**Crystals of space group P3m1 that contain carbon compared by lattice parameter a and density of states near the Fermi level**

Listed here are 10 crystals of space group P3m1 that contain carbon with their lattice parameter a and density of states near the Fermi level, all calculated at the r2SCAN level using VASP 6.6.1.

| crystal | a (Å) | DOS within 0.2 eV of the Fermi level (states/eV per atom) |
|---|---|---|
| TiTaMoC3 | 3.11 | 0.388 |
| Ta4SnPbC4 | 3.57 | 0.184 |
| Ge4SnC | 3.88 | 0.131 |
| W4MoAs4C | 3.23 | 0.395 |
| Si7C | 3.65 | 0.064 |
| Si2GeSnC2 | 3.50 | 0.119 |
| SiSn2C5 | 3.24 | 0.220 |
| Ti3VAl2C2 | 3.01 | 0.400 |
| Si3Ge3SnC | 3.81 | 0.035 |
| Ru2Mo2CN3 | 2.91 | 0.794 |

The lattice parameter a generally runs against the density of states near the Fermi level: where one is higher, the other is usually smaller. One exception is Ge4SnC, whose density of states near the Fermi level of 0.131 states/eV per atom is higher than the 0.064 states/eV per atom of Si7C, whilst its lattice parameter a, 3.88 Å, is larger than 3.65 Å.